We report the lattice parameter a and density of 6 crystals of space group P-62m that contain phosphorus. The values were obtained from rev-vdW-DF2 calculations in CP2K.

| crystal | a (Å) | density (g/cm³) |
|---|---|---|
| NaSrP | 7.65 | 3.107 |
| ZrRuP | 6.48 | 8.033 |
| HfRuP | 6.42 | 11.453 |
| TiRuP | 6.26 | 7.215 |
| AlBP2 | 6.22 | 2.188 |
| TaP | 6.20 | 9.812 |

We find no clear link between the lattice parameter a and the density in this set.